For 7 crystals of space group F222 we computed the Young's modulus, lattice parameter b and longitudinal speed of sound with PET-OMAD-S in UPET 0.3.1, and the results are collected in the table.

```
crystal     Young's modulus (GPa)    b (Å)  longitudinal speed of sound (km/s)
ScTaCd2As2                     99   8.9377                                4.18
ScTaIn2As2                    141   9.0810                                4.52
CdHgP4                         62  10.8369                                3.84
TiNbGe4                       229   8.5725                                5.81
ZrHfSi4                       201   8.5282                                5.95
HfTiSi4                       223   8.3656                                6.36
HfTaSi4                       269   8.3906                                5.91
```

HfTaSi4 has the highest Young's modulus in the table, at 269 GPa, and CdHgP4 has the lowest Young's modulus, at 62 GPa. Crystals with a larger lattice parameter b tend to have a lower Young's modulus, though this is not a strict rule. An example that breaks the trend is ScTaIn2As2, which has a larger lattice parameter b than ScTaCd2As2 (9.0810 Å and 8.9377 Å) but a Young's modulus that is higher (141 GPa and 99 GPa). The 3 crystals that contain silicon have a mean Young's modulus of 231 GPa, the others one of 133 GPa.